### Calculated substitution energy, maximum gap near the Fermi level and maximum atomic spin moment of copper-doped crystals

Table below has 16 copper-doped crystals. Columns: substitution energy, maximum gap near the Fermi level and maximum atomic spin moment. All values calculated with PBEsol in Quantum ESPRESSO.

```
crystal,crystal structure,defect,substitution energy (eV),max. gap near the Fermi level (eV),max. spin moment of an atom (μB)
HfO2,P2_1/c,"Cu-doped, cell of 24 atoms",12.0,3.6,0.4
ZrHfO4,Pc,"Cu-doped, cell of 24 atoms",11.6,3.3,0.4
MgZnO2,P4/mmm,"Cu-doped, −1.5% biaxial strain in the (001) plane, cell of 32 atoms",2.0,0.5,0.6
Mg2ZnO3,P-3m1,"Cu-doped, cell of 24 atoms",2.3,1.9,0.6
MgAlGaO4,Imma,"Cu-doped, cell of 28 atoms",5.2,2.5,0.6
ZrTi2Pb3O9,Pmm2,"Cu-doped, cell of 30 atoms",2.1,0.7,0.6
MgSiN2,Pna2_1,"Cu-doped, cell of 32 atoms",3.7,3.2,0.5
ZrTiPb2O6,P4mm,"Cu-doped, cell of 30 atoms",2.3,0.4,0.5
ScZnAlO4,R3m,"Cu-doped, cell of 28 atoms",2.7,2.3,0.6
Mg3ZnO4,C2/m,"Cu-doped, cell of 32 atoms",2.3,2.0,0.6
MgO,rock salt,"Cu-doped, cell of 32 atoms",5.1,2.9,0.6
CdSnO3,Pnma,"Cu-doped, cell of 40 atoms",2.2,0.3,0.6
Mg2SiSnN4,I-4,"Cu-doped, cell of 32 atoms",3.6,1.3,0.5
ZnGeO3,R3c,"Cu-doped, cell of 40 atoms",2.5,0.6,0.6
MnCO3,R-3c,"Cu-doped, cell of 40 atoms",2.0,1.7,4.1
BaTi2PbO6,I4mm,"Cu-doped, cell of 40 atoms",2.4,0.7,0.6
```

Crystals with a higher substitution energy mostly have a larger maximum gap near the Fermi level too. Not without exceptions. Cu-doped ZrTiPb2O6 is an exception with respect to Cu-doped MnCO3. Its substitution energy is higher (2.3 eV against 2.0 eV), but its maximum gap near the Fermi level is smaller (0.4 eV against 1.7 eV). The maximum gap near the Fermi level of Cu-doped HfO2 is the largest here, 3.6 eV. That of Cu-doped CdSnO3 is the smallest, 0.3 eV. 3 crystals contain lead. Their mean maximum gap near the Fermi level is 0.6 eV. The others average 2.0 eV.